**Crystals that contain calcium: mean nearest-neighbour distance and density**

In SevenNet 0.13.0, with SevenNet-0, the mean nearest-neighbour distance and density were calculated for 18 crystals that contain calcium, and the table reports the results.

```
crystal                    mean nearest-neighbour distance (Å)  density (g/cm³)
CaMnC2O6 (R-3)                                          1.5014            3.049
CaZrC4 (P-1)                                            1.6638            3.727
CaHClO (P6_3mc)                                         1.7605            2.334
CaTiSiO5 (C2/c)                                         1.7866            3.423
BaCaTi2O6 (Pmm2)                                        2.0286            4.802
CaTi4O8 (R-3m)                                          2.0403            3.421
CaRuO3 (Cmcm)                                           2.0896            5.456
CaZr2PbO6 (Amm2)                                        2.1281            6.008
SrCaHf2O6 (Amm2)                                        2.1635            7.285
CaSnO3 (cubic perovskite)                               2.2016            5.107
Ca2GaAuO4 (P4/mmm)                                      2.2066            6.272
Ca2TaBiO6 (P4/mmm)                                      2.2150            6.243
CaSc2CO2 (I4/mmm)                                       2.2394            3.143
Ca3GeO (Imma)                                           2.5299            3.244
CaGe2 (R-3m)                                            2.7329            4.258
CaCu2Sn2 (P4/nmm)                                       2.7498            6.237
BaCaMg2Zn2 (Amm2)                                       3.0769            3.649
CaLi2 (I4_1/amd)                                        3.2552            1.086
```

Across this set, the mean nearest-neighbour distance does not follow the density in any clear way. The largest mean nearest-neighbour distance in the table belongs to CaLi2 (3.2552 Å), the smallest to CaMnC2O6 (1.5014 Å).